## Densities of states near the Fermi level in crystals of three elements from calculations

For 13 crystals of three elements, the densities of states near the Fermi level were calculated with LDA. The calculations were done in FLEUR. The table shows the results. The structures used here come from an earlier relaxation with PBE+D3(BJ). The mean atomic mass follows from the formula alone. No calculation was needed for it.

```
crystal,structure,mean atomic mass (u),DOS within 0.2 eV of the Fermi level (states/eV per atom)
HgPbF6,P4/mmm,65.22,0.1
Ga2TeSe2,R-3m,85.00,0.3
NbAlTe4,P2/m,105.05,0.4
Ti2SiTe6,C2/m,98.82,0.5
NbSnTe4,P2/m,120.34,0.5
NiPdTe4,P2/m,112.59,0.5
WPI,P-6m2,113.90,0.5
MoSO,P4/nmm,48.00,0.6
InAuO2,P4mm,85.95,0.6
NbFeS4,P-6m2,46.17,0.7
ReTeS,P6_3mc,115.29,0.8
NbTeSe,P-3m1,99.83,1.0
Nb2SeO3,P3m1,52.13,1.0
```

Knowing the density of states near the Fermi level of a crystal in this table does not help much to guess its mean atomic mass. The 3 crystals that contain selenium have a mean density of states near the Fermi level of 0.8 states/eV per atom. The other crystals have a mean density of states near the Fermi level of 0.5 states/eV per atom.